### Computed effective hole mass and lattice parameter a across crystals of space group Fm-3m that contain bromine

So far, 10 crystals of space group Fm-3m that contain bromine have been calculated with r2SCAN in VASP 6.6.1, and their effective hole mass and lattice parameter a are listed in the table.

```
crystal,hole mass (mₑ),a (Å)
Li6VBr8,6.3,10.908
K3MoBr6,2.4,11.293
Cs2NaBiBr6,2.0,11.453
Cs2RbAsBr6,1.1,11.715
YAg3Br6,0.6,10.957
CsTlBr3,0.5,11.691
Cs2AgBiBr6,0.4,11.341
Rb2AgSbBr6,0.3,11.165
K2AgSbBr6,0.3,11.130
Tl3SbBr6,0.1,11.668
```

For lattice parameter a, the range runs from 10.908 Å for Li6VBr8 up to 11.715 Å for Cs2RbAsBr6. Here, effective hole mass seems unrelated to lattice parameter a. Taking the 4 crystals that contain caesium separately, their mean lattice parameter a is 11.550 Å, and that of the others 11.187 Å.